Comparison of sheets that contain indium by minimum direct gap, electron affinity and effective electron mass

This entry collects 6 sheets that contain indium. For each one, the minimum direct gap, electron affinity and effective electron mass were calculated with LDA, and the runs were done in SIESTA. Be aware that the structures were not relaxed with the same method. The relaxation was done earlier with r2SCAN+D3(BJ).

| crystal | form | minimum direct gap (eV) | electron affinity (eV) | electron mass (mₑ) |
|---|---|---|---|---|
| InTe | 3 layers | 0.74 | 4.29 | 0.11 |
| In2TeSe | 2 layers | 0.93 | 4.59 | 0.13 |
| GaInSe2 | 2 layers | 1.03 | 4.87 | 0.14 |
| In2SeS | 2 layers | 1.14 | 4.81 | 0.17 |
| In2Se3 | single layer | 1.28 | 4.45 | 0.19 |
| InSe | 4 layers | 1.37 | 4.34 | 0.29 |

Within this table, the effective electron mass and the electron affinity look unrelated. At 4.87 eV, GaInSe2 tops the table in electron affinity, while InTe sits at the bottom with 4.29 eV.